The table lists 17 crystals that contain lead with their formation energy, mean nearest-neighbour distance, minimum direct gap and density. All values were calculated with PBEsol in CP2K.

\begin{tabular}{lrrrr}
\hline
crystal & formation energy (eV/atom) & mean nearest-neighbour distance (Å) & minimum direct gap (eV) & density (g/cm³) \\
\hline
BaSrPb2O6 (Imm2) & -1.743 & 2.288 & 0.5 & 7.620 \\
KPb2BiO6 (I-42m) & -0.888 & 2.279 & 0.7 & 8.305 \\
Zn2PbTe2Se (Cm) & -0.305 & 2.641 & 0.7 & 6.052 \\
Pb4TeSeS2 (P3m1) & -0.344 & 2.929 & 0.7 & 6.297 \\
YNbPb2O6 (P4/mmm) & -2.175 & 2.193 & 1.0 & 7.816 \\
ScNbPb2O6 (P4/mmm) & -2.311 & 2.146 & 1.3 & 8.002 \\
Sr2TiPbO6 (Amm2) & -2.413 & 2.067 & 1.6 & 6.115 \\
Ti2SnPb3O9 (Pmm2) & -2.046 & 2.048 & 1.6 & 8.105 \\
WSn3Pb3O12 (R3) & -1.484 & 2.077 & 2.2 & 8.229 \\
HfTi2Pb3O9 (Pmm2) & -2.506 & 2.050 & 2.2 & 8.745 \\
ZrHfPb2O6 (P4/mmm) & -2.615 & 2.233 & 2.3 & 9.110 \\
LaTaPb2O6 (R3) & -2.335 & 2.130 & 2.4 & 8.824 \\
HfPbO3 (P4mm) & -2.704 & 2.156 & 2.5 & 10.264 \\
HfTiPb2O6 (R3m) & -2.553 & 2.096 & 2.5 & 9.293 \\
CsPbBr3 (Pnma) & -1.483 & 3.126 & 2.8 & 5.085 \\
Ti3WPb3O12 (R3) & -2.233 & 1.895 & 3.5 & 5.632 \\
BaHf2PbO6 (Pmm2) & -3.119 & 2.197 & 3.7 & 9.333 \\
\hline
\end{tabular}

Here formation energy and density mostly move in opposite directions. A higher formation energy usually comes with a lower density. Compare KPb2BiO6 and Sr2TiPbO6. KPb2BiO6 has the higher formation energy, -0.888 eV/atom against -2.413 eV/atom. But its density, 8.305 g/cm³, is higher than the 6.115 g/cm³ of Sr2TiPbO6. HfPbO3 has the highest density in the table, at 10.264 g/cm³. CsPbBr3 has the lowest density, at 5.085 g/cm³.